**Effective hole mass and minimum direct gap computed for crystals that contain antimony**

For 12 crystals that contain antimony, the effective hole mass and minimum direct gap were calculated with GLLB-SC in GPAW 26.7.0 and collected in the table below. Before these calculations, all structures had been relaxed using r2SCAN. The mean atomic mass was not a calculated result. It followed directly from the chemical formula.

```
crystal     structure  hole mass (mₑ)  minimum direct gap (eV)  mean atomic mass (u)
GaAlSb2           R3m           0.107                     0.65                    85
InAlSb2          P3m1           0.134                     0.90                    96
B3SbAs2          Imm2           0.233                     1.78                    51
B2SbP             R3m           0.257                     1.75                    44
AlSb         wurtzite           0.263                     1.90                    74
BaSbH             R3m           0.290                     1.81                    87
Li3Sb           Fm-3m           0.315                     3.37                    36
Cs2AgSbCl6      Fm-3m           0.456                     3.37                    71
Ba2BiSbO6       Fm-3m           0.684                     4.26                    70
Sb2O3            Fdd2           1.110                     5.13                    58
TiNbSbO6          P-1           1.328                     3.63                    40
Ta2SbAsO8          P1           1.360                     4.16                    57
```

Ta2SbAsO8 showed the largest effective hole mass in the table (1.360 mₑ), while the smallest effective hole mass, 0.107 mₑ, was found for GaAlSb2. The table showed a tendency for crystals of larger minimum direct gap to have a larger effective hole mass.

The tendency did not hold for Ba2BiSbO6 and TiNbSbO6. With a larger minimum direct gap (4.26 eV against 3.63 eV), Ba2BiSbO6 nevertheless had the smaller effective hole mass of the two (0.684 mₑ against 1.328 mₑ). Another exception was found for Sb2O3 and Ta2SbAsO8. Although Sb2O3 had the larger minimum direct gap, at 5.13 eV compared with 4.16 eV for Ta2SbAsO8, its effective hole mass (1.110 mₑ) was smaller than that of Ta2SbAsO8 (1.360 mₑ). A mean effective hole mass of 1.121 mₑ was found for the 4 crystals that contain oxygen, compared with 0.257 mₑ for the remainder.